The table lists the mean nearest-neighbour distance and surface energy of 18 films that contain molybdenum, calculated with PET-OMAD-S in UPET.

```
crystal,crystal structure,film,mean nearest-neighbour distance (Å),surface energy (J/m²)
MoP2(010),Cmc2_1,11.1 Å,2.265,1.446
WMoN2(11-20),P3m1,7.3 Å,1.966,1.636
TiMoN2(10-10),P-3m1,4.9 Å,2.032,1.792
MoN(10-10),P6_3/mmc,9.8 Å,2.110,1.806
TiMoN(100),I-4m2,8.5 Å,2.019,1.889
WMo2Si6(001),C222,6.5 Å,2.525,1.961
Mo2Si3Ge(010),Amm2,9.1 Å,2.548,1.994
MoSi2(0001),P6_222,6.6 Å,2.525,2.017
HfMoN2(100),Pnnm,5.0 Å,2.100,2.045
Ta2WMoSi8(010),Cmm2,4.0 Å,2.543,2.242
WMoSi4(110),P4/mmm,6.8 Å,2.546,2.250
TiNbMo2(010),Imm2,4.4 Å,2.578,2.473
TiMo4(010),Fmmm,9.0 Å,2.647,2.715
TiTa4Mo5(110),P4/mmm,6.8 Å,2.699,2.778
VMo3(010),Cmmm,4.4 Å,2.554,2.853
TaWMo3(010),Cm,8.9 Å,2.636,3.091
WMo(110),P4/mmm,6.7 Å,2.660,3.314
Mo3B2(100),P4/mbm,9.0 Å,2.117,3.348
```

The mean nearest-neighbour distance and the surface energy tend to rise together: a larger mean nearest-neighbour distance usually comes with a higher surface energy. The tendency does not hold for Mo2Si3Ge(010) and Mo3B2(100). Although Mo2Si3Ge(010) has a larger mean nearest-neighbour distance (2.548 Å against 2.117 Å), its surface energy is lower than that of Mo3B2(100) (1.994 J/m² against 3.348 J/m²). The smallest mean nearest-neighbour distance belongs to WMoN2(11-20) (1.966 Å), the largest mean nearest-neighbour distance to TiTa4Mo5(110) (2.699 Å).